The table below lists the distance to the site's neighbours and change in volume per atom of 9 point defects in crystals that contain sulfur, all calculated with HSE06+D3 in VASP.

| crystal | crystal structure | defect | mean distance to neighbours (Å) | change in volume (%) |
|---|---|---|---|---|
| SiS2 | Ibam | Br-doped, cell of 48 atoms | 2.4950 | 0.8 |
| GaS | R-3m | 12.5% Al | 2.3390 | 0.1 |
| Bi2S2O | P4/nmm | 25% Te | 3.0382 | 9.5 |
| Sb2S3 | Pnma | Se-doped, cell of 40 atoms | 2.6494 | 0.8 |
| P2S7 | P-1 | Sb-doped, cell of 36 atoms | 2.4893 | 1.7 |
| Bi2Te2S | R-3m | Si-doped, cell of 35 atoms | 2.9660 | -1.1 |
| HgS | P3_221 | 16.7% Cd | 2.5526 | -2.3 |
| SnS2 | P6_3mc | 5.56% Se | 2.5176 | -0.4 |
| Sb2AsS2 | C2/m | In-doped, cell of 30 atoms | 2.5734 | 0.7 |

Bi2S2O with 25% Te stands out with the largest change in volume per atom, 9.5 %, whereas the smallest value, -2.3 %, is found for HgS with 16.7% Cd. Across this set, knowing the distance to the site's neighbours of a crystal says little about its change in volume per atom.